Calculated band gaps for crystals that contain gallium

The table below lists the band gaps of 13 crystals that contain gallium, calculated with HSE06 in VASP. The relaxation of the structures was done separately, with PBEsol, before these calculations. The mean atomic mass is given by the formula alone, so it is not a calculated result.

| crystal | structure | band gap (eV) | mean atomic mass (u) |
|---|---|---|---|
| Ga2SbP | P3m1 | 0.000 | 73.05 |
| AlGaInSb3 | P1 | 0.000 | 96.13 |
| AlGaBiP | Pmm2 | 0.373 | 84.16 |
| Ga2InSb2As | P3m1 | 0.607 | 95.45 |
| Al4Ga3In3Sb10 | Pm | 1.027 | 93.96 |
| YSc8GaN10 | P2/m | 1.138 | 32.92 |
| AlGaCO | P6_3mc | 1.829 | 31.18 |
| Ga2AsP | R3m | 1.897 | 61.34 |
| Sc3GaN4 | Cm | 2.434 | 32.58 |
| LiGaTe2 | I-42d | 2.521 | 82.97 |
| ScGaN2 | Pmmn | 2.681 | 35.67 |
| Sc2Al2GaInN6 | P1 | 3.310 | 34.37 |
| Al2GaN3 | Immm | 4.078 | 27.62 |

AlGaBiP and LiGaTe2 are a useful pair here: almost the same mean atomic mass (84.16 u versus 82.97 u), but a clearly different band gap (0.373 eV versus 2.521 eV). Looking down the columns, the crystals with the higher mean atomic mass usually have the smaller band gap.

LiGaTe2 and YSc8GaN10 go against this. The mean atomic mass of LiGaTe2 is higher (82.97 u against 32.92 u), but its band gap is larger than that of YSc8GaN10 (2.521 eV against 1.138 eV). The same happens with ScGaN2 and AlGaCO. Although ScGaN2 has a higher mean atomic mass than AlGaCO (35.67 u versus 31.18 u), it has a band gap of 2.681 eV, which is larger than the 1.829 eV found for AlGaCO. If you separate the 4 crystals that contain antimony from the others, the mean band gap comes to 0.408 eV for them and 2.251 eV for the rest.